Below are 9 crystals that contain phosphorus. The volume per atom and density in the table come from PET-OMat-S+D3(BJ) calculations run in UPET. Unlike the other columns, the mean atomic mass comes from the formula, not from the calculations.

| crystal | volume per atom (Å³) | mean atomic mass (u) | density (g/cm³) |
|---|---|---|---|
| K3Li3AsP (R3m) | 26.01 | 30.50 | 1.947 |
| AlPS4 (I222) | 23.55 | 31.03 | 2.188 |
| YP5 (P2_1/m) | 19.37 | 40.63 | 3.483 |
| LiCdP (half-Heusler) | 18.23 | 50.11 | 4.564 |
| CsZnPS4 (I-4) | 29.34 | 51.07 | 2.891 |
| In3SbP2 (P3m1) | 28.52 | 88.03 | 5.125 |
| La2ZnP2Te (P-6m2) | 32.44 | 88.79 | 4.544 |
| PI3 (R-3) | 36.91 | 102.92 | 4.631 |
| Cs4CdAsP (R3m) | 45.82 | 107.14 | 3.883 |

The extremes of the volume per atom are Cs4CdAsP at 45.82 Å³ and LiCdP at 18.23 Å³. There is a tendency for the mean atomic mass to be higher where the volume per atom is larger. An exception to this is K3Li3AsP compared with LiCdP. Its volume per atom is larger (26.01 Å³ against 18.23 Å³), and still its mean atomic mass (30.50 u) is lower than that of LiCdP (50.11 u).